## Point defects in crystals that contain titanium, computed change in volume per atom and distance to the site's neighbours

Calculations with PET-OMAD-S in UPET gave change in volume per atom and distance to the site's neighbours for 18 point defects in crystals that contain titanium. The results are listed below.

| crystal | crystal structure | defect | change in volume (%) | mean distance to neighbours (Å) |
|---|---|---|---|---|
| TiSi2 | Cmcm | 25% Sb | 13.757 | 3.0255 |
| TiMo3N2 | Imm2 | 16.7% In | 4.862 | 2.3225 |
| TiVCN | R3m | 25% Sn | 4.398 | 2.1733 |
| TiPO4 | Cmcm | 25% Ge | 2.152 | 1.7483 |
| TiTa2NbC4 | P2/m | 25% Hf | 1.378 | 2.2322 |
| Ti3TaSi4 | Pmmm | 8.33% Zr | 1.353 | 2.8263 |
| Ti5C2N3 | C2/m | 11.1% B | 1.207 | 2.1553 |
| Hf3TiCN3 | R3m | 8.33% B | 1.151 | 2.2302 |
| Ti2Rh | I4/mmm | 10% Nb | 1.084 | 2.8843 |
| TiTaCo6 | P4/mmm | Zr-doped, cell of 32 atoms | 0.846 | 2.5702 |
| Ti2AlGa | Pmmm | 25% Ta, +1% biaxial strain in the (001) plane | 0.754 | 2.8265 |
| Ti3GeC2 | P6_3/mmc | 8.33% B | 0.736 | 2.1757 |
| TiMoN | Imma | C-doped, cell of 30 atoms | 0.564 | 2.0816 |
| Ti2W2SiC3 | P-3m1 | 8.33% Nb | 0.359 | 2.1610 |
| TiGe2 | Fddd | Zn-doped, cell of 36 atoms | -0.028 | 2.7537 |
| ZrTi2N3 | P-3m1 | 25% Nb | -1.072 | 2.2206 |
| Ti3SiC2 | P6_3/mmc | 25% N | -1.426 | 2.1042 |
| Hf3TiC4 | Cmmm | 16.7% Nb | -1.517 | 2.2691 |

TiSi2 with 25% Sb has the largest change in volume per atom in the table, 13.757 %. The smallest change in volume per atom belongs to Hf3TiC4 with 16.7% Nb, with -1.517 %. In this table, the change in volume per atom does not follow the distance to the site's neighbours in any clear way.